Listed are 12 point defects in crystals that contain selenium with their gap between filled and empty levels, outward shift of the neighbours, maximum shift of a host atom and defect formation energy, as calculated in VASP with PBE.

```
crystal      crystal structure                                                                         defect  gap between filled and empty levels (eV)  mean outward shift of neighbours (Å)  max. shift of a host atom (Å)  defect formation energy (eV)
BiSbTe2Se                    –                                            Bi vacancy, sheet, cell of 19 atoms                                     0.000                                  0.26                            2.3                         1.974
RuTeSe                  Pmn2_1                                            Se-on-Ru antisite, cell of 24 atoms                                     0.060                                  0.14                            0.4                         3.070
CdPbTeSe                   R3m  Te-on-Se antisite, −0.5% biaxial strain in the (0001) plane, cell of 28 atoms                                     0.066                                  0.10                            0.1                         0.406
Mg3Zn3SeS5                P3m1                               Se-on-S antisite (site 5 of 5), cell of 36 atoms                                     1.781                                  0.09                            0.1                         0.187
Mg2Cd2TeSe3               Pmm2                                            Cd-on-Te antisite, cell of 32 atoms                                     0.636                                 -0.02                            0.9                         2.806
MgCd4Se5                   R3m                              Mg-on-Cd antisite (site 3 of 4), cell of 30 atoms                                     0.855                                 -0.07                            0.1                        -1.254
Zn2SeS                     R3m                                             S-on-Se antisite, cell of 28 atoms                                     1.404                                 -0.09                            0.1                        -0.224
Zn3Se2S                 P6_3mc                               S-on-Se antisite (site 1 of 2), cell of 36 atoms                                     1.292                                 -0.09                            0.1                        -0.195
BiSb3Te3Se3                  –                    Se vacancy (next to 2 Bi and 4 Sb), sheet, cell of 19 atoms                                     0.325                                 -0.10                            0.3                         1.817
Cd8TeSe7                    Cm                                     Cd vacancy (site 7 of 8), cell of 31 atoms                                     0.000                                 -0.13                            0.2                         3.237
Zn2Cd3HgSe6               P3m1                                     Cd vacancy (site 3 of 3), cell of 35 atoms                                     0.000                                 -0.20                            0.2                         3.130
TeSe5                       P1                                                   Te vacancy, cell of 29 atoms                                     0.076                                 -0.28                            0.4                         1.285
```

In this set, outward shift of the neighbours and defect formation energy appeared unrelated. The outward shift of the neighbours ranged from -0.28 Å for the Te vacancy in TeSe5 to 0.26 Å for the Bi vacancy in BiSbTe2Se.